For 12 point defects in crystals that contain sulfur, the outward shift of the neighbours and maximum shift of a host atom were calculated with PET-OMat-S+D3(BJ), using UPET, and are listed below.

```
crystal     crystal structure                                                                                defect  mean outward shift of neighbours (Å)  max. shift of a host atom (Å)
Mo2SeS3                  P3m1                                            Mo vacancy (next to 6 S), cell of 23 atoms                                −0.019                            0.0
WMo2S6                     Cm                                            Mo vacancy (site 1 of 2), cell of 26 atoms                                −0.019                            0.0
Hf2Se3S                 P-3m1                                                    Se-on-S antisite, cell of 36 atoms                                 0.046                            0.0
Bi4Te3S3                  R3m                                      S-on-Te antisite (site 2 of 3), cell of 30 atoms                                −0.078                            0.1
In3TeSeS                   Cm                                      Te-on-S antisite (site 1 of 2), cell of 36 atoms                                 0.104                            0.1
Sb4SeS5                    Cm                                            Sb vacancy (site 4 of 4), cell of 29 atoms                                 0.019                            0.2
Li2S                     Immm           Li-on-S antisite, +3.6% biaxial strain in the (110) plane, cell of 24 atoms                                 0.198                            0.2
ZnCd3S4                  P3m1  Cd vacancy (site 3 of 3), −2.4% biaxial strain in the (0001) plane, cell of 31 atoms                                −0.266                            0.3
AlGa7Se5S3               P3m1                                            Se vacancy (site 1 of 5), cell of 47 atoms                                −0.350                            0.4
BiSbTe2S                   Cm                                            Te vacancy (site 1 of 4), cell of 29 atoms                                −0.248                            0.5
Ga4SeS3                  P3m1                                            Ga vacancy (site 3 of 4), cell of 31 atoms                                −0.065                            0.6
GaIn3Se3S                P3m1                                                           S vacancy, cell of 31 atoms                                 0.304                            0.8
```

In this set, the maximum shift of a host atom does not follow the outward shift of the neighbours in any clear way. In the table, the outward shift of the neighbours of the S vacancy in GaIn3Se3S (0.304 Å) is the largest, and that of the Se vacancy in AlGa7Se5S3 (−0.350 Å) the smallest.